Calculations with PBEsol, carried out in VASP, yielded the effective electron mass and minimum direct gap of the 8 crystals that contain sodium shown in the table.

\begin{tabular}{lrrr}
\hline
crystal & structure & electron mass (mₑ) & minimum direct gap (eV) \\
\hline
Na2CaZnF6 & P4/mmm & 0.58 & 4.7 \\
KNa2P & Heusler & 0.12 & 1.0 \\
NaPN2 & I-42d & 0.88 & 4.8 \\
NaAuH2S2 & Pm & 0.23 & 1.1 \\
NaLaHfSnO6 & I-4 & 0.60 & 4.0 \\
Na3AlSeC & Ima2 & 0.17 & 0.9 \\
NaScTi2O6 & Fm-3m & 0.54 & 1.2 \\
Na7LiO4 & C2/m & 0.32 & 1.3 \\
\hline
\end{tabular}

The largest effective electron mass in the table is found for NaPN2 (0.88 mₑ), the smallest for KNa2P (0.12 mₑ). Crystals with a larger minimum direct gap tend to have a larger effective electron mass as well. An exception is formed by Na2CaZnF6 and NaLaHfSnO6: Na2CaZnF6 has the larger minimum direct gap (4.7 eV against 4.0 eV), yet its effective electron mass is smaller (0.58 mₑ against 0.60 mₑ).